For 11 crystals with the zinc-blende structure, the density, volume per atom and band gap were calculated with PBEsol+D3(BJ), using Quantum ESPRESSO, and are given in the following table. Unlike the other columns, the mean atomic mass is obtained from the formula and not from calculation. With PBEsol+D3(BJ), calculated band gaps generally fall below the measured values.

| crystal | density (g/cm³) | mean atomic mass (u) | volume per atom (Å³) | band gap (eV) |
|---|---|---|---|---|
| CuI | 6.30 | 95 | 25.103 | 1.286 |
| InP | 4.94 | 73 | 24.518 | 0.730 |
| CdS | 4.97 | 72 | 24.111 | 1.028 |
| CuBr | 5.68 | 72 | 20.984 | 0.483 |
| AlP | 2.41 | 29 | 19.953 | 1.403 |
| GaP | 4.27 | 50 | 19.602 | 1.412 |
| InN | 7.10 | 64 | 15.072 | 0.000 |
| BP | 3.07 | 21 | 11.306 | 1.086 |
| AlN | 3.30 | 20 | 10.321 | 3.185 |
| SiC | 3.28 | 20 | 10.156 | 1.228 |
| BN | 3.55 | 12 | 5.805 | 4.304 |

- The density ranges from 2.41 g/cm³ for AlP to 7.10 g/cm³ for InN.
- Crystals with a higher density tend to have a higher mean atomic mass as well.
- The tendency does not hold for BN and AlP. With a density of 3.55 g/cm³, BN exceeds AlP (2.41 g/cm³), but the mean atomic mass of BN, 12 u, is lower than that of AlP, 29 u.
- Although the atoms of AlP are heavier, it is the less dense of the two, because they occupy more room: 19.953 Å³ per atom, against 5.805 Å³ for BN. Density being mean atomic mass divided by volume per atom, this accounts for the difference completely.
- Another case of this kind concerns InN and InP. Although the density of InN (7.10 g/cm³) is higher than that of InP (4.94 g/cm³), the mean atomic mass of InN, 64 u, is lower than the 73 u found for InP.
- The atoms of InP take up more room than those of InN, at 24.518 Å³ against 15.072 Å³ per atom. This is the reason why InP is less dense despite its heavier atoms.
- The density in the series BP 3.07 g/cm³, AlP 2.41 g/cm³, GaP 4.27 g/cm³, InP 4.94 g/cm³, whose members differ only by one element descending its group, does not vary monotonically.